Table of density, formation energy and volume per atom for crystals of space group Pm

The following table contains calculated values: the density, formation energy and volume per atom of 9 crystals of space group Pm, obtained with PBEsol in VASP 6.6.1. The mean atomic mass is included for reference. It is derived from the formula, not from the calculations.

| crystal | density (g/cm³) | formation energy (eV/atom) | mean atomic mass (u) | volume per atom (Å³) |
|---|---|---|---|---|
| TaNbW2C2N2 | 13.7 | -0.77 | 87 | 10.49 |
| La8Se3S3N4 | 5.7 | -1.93 | 83 | 24.38 |
| Ni3PtGe4 | 9.9 | -0.41 | 83 | 13.92 |
| Ni2PtIrSi4 | 9.7 | -0.67 | 77 | 13.17 |
| ZrCoSiGe | 6.9 | -0.45 | 63 | 15.13 |
| Ni3PtSi4 | 8.0 | -0.62 | 60 | 12.62 |
| NiPdRu2Si4 | 7.5 | -0.64 | 60 | 13.24 |
| InBAsP | 5.1 | 0.14 | 58 | 18.76 |
| Si5Ge5C2 | 4.2 | 0.36 | 44 | 17.54 |

The density and the volume per atom tend to move in opposite directions: where the density is higher, the volume per atom is usually smaller. Compare La8Se3S3N4 with Si5Ge5C2. The density is higher for La8Se3S3N4 (5.7 g/cm³, against 4.2 g/cm³), while the volume per atom of La8Se3S3N4 is larger (24.38 Å³, against 17.54 Å³). The mean atomic mass of La8Se3S3N4 is 83 u, whereas that of Si5Ge5C2 is 44 u. This difference outweighs the larger volume per atom of La8Se3S3N4 and makes it the denser crystal. Another case that does not follow the tendency concerns Ni3PtGe4 and Ni3PtSi4. Ni3PtGe4 has the higher density of the two (9.9 g/cm³ compared with 8.0 g/cm³), whereas its volume per atom is larger, at 13.92 Å³ compared with 12.62 Å³ for Ni3PtSi4. Its atoms being heavier on average (83 u against 60 u), Ni3PtGe4 is the denser of the two, even though its volume per atom is larger than that of Ni3PtSi4. Of the crystals listed, La8Se3S3N4 has the largest volume per atom, 24.38 Å³, and TaNbW2C2N2 the smallest, 10.49 Å³. Separating the 4 crystals that contain nickel from the others gives mean volumes per atom of 13.24 Å³ and 17.26 Å³, respectively.